# Calculated layer spacing and energy above the bulk of sheets that contain chlorine

The table below lists the layer spacing and energy above the bulk of 16 sheets that contain chlorine, calculated with MACE-MPA-0+D3(BJ) in MACE.

```
crystal,form,layer spacing (Å),energy above the bulk (J/m²)
ZnCd3Cl8,2 layers,5.83,0.21
Bi4AsTe4Cl,2 layers,9.82,0.43
HfCdCl6,2 layers,5.95,0.19
Ti2BrN2Cl,2 layers,8.09,0.33
TiRhCl6,2 layers,5.99,0.31
YCl3,2 layers,6.10,0.15
Re3S4Cl,2 layers,7.87,0.55
TiNiCl6,2 layers,5.74,0.16
ZrHfN2Cl2,2 layers,9.26,0.33
ZrTiP2Cl2,3 layers,6.13,0.33
BeCl2,2 layers,6.10,0.24
ZrTiN2Cl2,2 layers,8.08,0.30
CdCl2,2 layers,5.83,0.21
MgCdCl4,3 layers,5.75,0.22
NaNbCl6,2 layers,9.48,0.27
ZnCdCl4,2 layers,5.78,0.23
```

In general, a larger layer spacing goes with a higher energy above the bulk, although the trend is not strict. The trend does not hold for YCl3 and ZnCdCl4. Although the layer spacing of YCl3 is larger, at 6.10 Å compared with 5.78 Å, its energy above the bulk is lower: 0.15 J/m² against 0.23 J/m². Although the layer spacing of YCl3 (6.10 Å) is close to that of ZrTiP2Cl2 (6.13 Å), their energy above the bulk differs clearly: 0.15 J/m² against 0.33 J/m².